### Mean nearest-neighbour distance, ionisation energy, minimum direct gap and surface energy of films that contain nitrogen from calculation

Calculated mean nearest-neighbour distance, ionisation energy, minimum direct gap and surface energy of 16 films that contain nitrogen are collected in the table. All values were obtained with PBE in VASP 6.6.1.

| crystal | crystal structure | film | mean nearest-neighbour distance (Å) | ionisation energy (eV) | minimum direct gap (eV) | surface energy (J/m²) |
|---|---|---|---|---|---|---|
| AlNO4(100) | I-4 | 6.9 Å | 1.4106 | 6.92 | 2.300 | -0.586 |
| BN(11-20) | wurtzite | 6.4 Å | 1.4962 | 6.47 | 4.004 | 2.208 |
| Ga3AlN4(010) | Cm | 6.4 Å | 1.8706 | 5.87 | 1.944 | 1.750 |
| ZnSiN2(100) | Pna2_1 | 10.6 Å | 1.7748 | 5.51 | 1.979 | 1.831 |
| MgGeN2(010) | Pna2_1 | 10.0 Å | 1.8924 | 5.48 | 2.068 | 1.624 |
| Nb3N5(001) | Cmcm | 5.2 Å | 1.9355 | 5.39 | 0.500 | 1.482 |
| Ga2PN(11-20) | P3m1 | 7.1 Å | 2.0189 | 5.35 | 1.043 | 0.302 |
| AlIn5N6(10-10) | P31m | 15.8 Å | 2.0493 | 5.31 | 0.474 | 1.295 |
| InAlN2(110) | I-42d | 10.1 Å | 1.9352 | 5.29 | 1.125 | 1.709 |
| GaInN2(11-20) | R3m | 10.2 Å | 1.9809 | 5.28 | 0.661 | 1.220 |
| MgSiN2(110) | I-42d | 4.9 Å | 1.7728 | 5.00 | 2.161 | 2.018 |
| AlBN2(010) | Cm | 6.7 Å | 1.5534 | 4.97 | 1.913 | 1.946 |
| ScAlN2(010) | Cm | 15.2 Å | 1.9253 | 4.48 | 2.549 | 1.577 |
| Sc2AlIn2N5(010) | Imm2 | 9.1 Å | 2.1790 | 4.07 | 1.244 | 0.855 |
| Ca3BN3(110) | P4/mmm | 10.1 Å | 1.8945 | 2.81 | 0.801 | 0.575 |
| Ca2NCl(11-20) | P-3m1 | 7.2 Å | 2.3883 | 2.62 | 0.871 | 0.782 |

The mean nearest-neighbour distance is largest for Ca2NCl(11-20) (2.3883 Å) and smallest for AlNO4(100) (1.4106 Å). The mean nearest-neighbour distance mostly decreases as the minimum direct gap increases. Compared with AlBN2(010), ScAlN2(010) has a larger minimum direct gap (2.549 eV against 1.913 eV) but a larger mean nearest-neighbour distance (1.9253 Å against 1.5534 Å), contrary to the trend. Sc2AlIn2N5(010) and Nb3N5(001) likewise do not follow the tendency. The minimum direct gap is larger for Sc2AlIn2N5(010) (1.244 eV) than for Nb3N5(001) (0.500 eV), whereas the mean nearest-neighbour distance is larger for Sc2AlIn2N5(010) (2.1790 Å) than for Nb3N5(001) (1.9355 Å).